Using SevenNet 0.13.0 and SevenNet-l3i5, the mean nearest-neighbour distance and surface energy were calculated for 9 films with (10-10) faces, as listed in the table below.

| crystal | crystal structure | film | mean nearest-neighbour distance (Å) | surface energy (J/m²) |
|---|---|---|---|---|
| TiSe(10-10) | NiAs type | 8.7 Å | 2.52 | 0.5 |
| InAs(10-10) | wurtzite | 14.9 Å | 2.65 | 0.4 |
| Al2Co3Cu3(10-10) | R-3m | 5.8 Å | 2.35 | 1.9 |
| VMoN2(10-10) | P-3m1 | 9.6 Å | 2.06 | 1.7 |
| Ti2O(10-10) | CdI2 type | 15.5 Å | 2.10 | 1.5 |
| Al5GaN6(10-10) | P31m | 4.7 Å | 1.84 | 2.3 |
| Co(10-10) | hcp | 10.8 Å | 2.45 | 2.1 |
| Lu(10-10) | hcp | 9.1 Å | 3.40 | 0.7 |
| ScHf5(10-10) | P-62m | 9.5 Å | 3.11 | 1.4 |

The mean nearest-neighbour distance ranges from 1.84 Å for Al5GaN6(10-10) up to 3.40 Å for Lu(10-10). A higher surface energy tends to come with a smaller mean nearest-neighbour distance in this table. It does not hold for Co(10-10) and VMoN2(10-10). Here the crystal with the higher surface energy, Co(10-10) (2.1 J/m² against 1.7 J/m²), is also the one whose mean nearest-neighbour distance is larger (2.45 Å against 2.06 Å).